This table brings together 10 crystals with the hcp structure and reports their volume per atom, density and lattice parameter c, which we compute with r2SCAN+D3(BJ) in GPAW 26.7.0.

```
crystal  volume per atom (Å³)  density (g/cm³)   c (Å)
Ag                      16.95           10.565  4.7608
As                      19.92            6.244  3.5332
Li                      20.18            0.571  5.0821
Mg                      22.04            1.831  5.1117
In                      25.75            7.403  5.3227
Be                       7.79            1.921  3.5538
Sn                      26.42            7.462  5.3580
Lu                      28.39           10.236  5.4196
Na                      36.31            1.051  6.1768
Tl                      29.11           11.659  5.3858
```

Tl has the highest density in the table, 11.659 g/cm³, and Li the lowest, 0.571 g/cm³. Across the table, the density and the lattice parameter c appear unrelated.